**Maximum atomic spin moment and gap between filled and empty levels of point defects in crystals that contain oxygen**

The table below lists maximum atomic spin moment and gap between filled and empty levels for 8 point defects in crystals that contain oxygen. All values were calculated with LDA in SIESTA. The structures were not relaxed with the method used here. That step was done with PBEsol.

```
crystal    crystal structure                                                                   defect  max. spin moment of an atom (μB)  gap between filled and empty levels (eV)
CO2                     Ima2                                                                  4.17% P                             0.732                                     0.999
MgZnO2                  P3m1       Ag-doped, +3% biaxial strain in the (0001) plane, cell of 36 atoms                             0.360                                     0.266
ScAlBi2O6                 R3                                               Ge-doped, cell of 30 atoms                             0.325                                     0.174
ZrO2                P4_2/nmc                                             Zr vacancy, cell of 23 atoms                             0.653                                     0.029
K2TaSbO6               Fm-3m                                  far pair of N dopants, cell of 40 atoms                             0.729                                     0.000
Zr2SiGeO8                I-4                               Zr vacancy (site 2 of 2), cell of 23 atoms                             0.724                                     0.000
CaMgC2O6                 R-3                                              C vacancy, cell of 39 atoms                             0.622                                     0.000
AlGaCu2O4               C2/m  Al vacancy, +2.4% biaxial strain in the (10-10) plane, cell of 31 atoms                             0.342                                     0.000
```

There is no clear link between gap between filled and empty levels and maximum atomic spin moment among these crystals.